# Sheets that contain manganese: mean nearest-neighbour distance and net spin moment per atom

For 10 sheets that contain manganese, the mean nearest-neighbour distance and net spin moment per atom were obtained from rev-vdW-DF2 calculations carried out with VASP, and the results are collected in the following table.

```
crystal,form,mean nearest-neighbour distance (Å),net moment per atom (μB)
MnBi2Te4,single layer,2.986,0.71
MnI2,2 layers,2.890,1.67
MnBi2Te2Se2,single layer,2.881,0.71
TiMnI6,2 layers,2.766,0.62
MnZnBr4,2 layers,2.648,0.83
MnNiI2Cl2,2 layers,2.561,1.15
MnInPCl,single layer,2.541,0.69
Mn2TeSe,2 layers,2.422,0.71
MnSeS,2 layers,2.360,0.89
MnOF,2 layers,1.899,1.33
```

The net spin moment per atom and the mean nearest-neighbour distance show no evident connection across these crystals.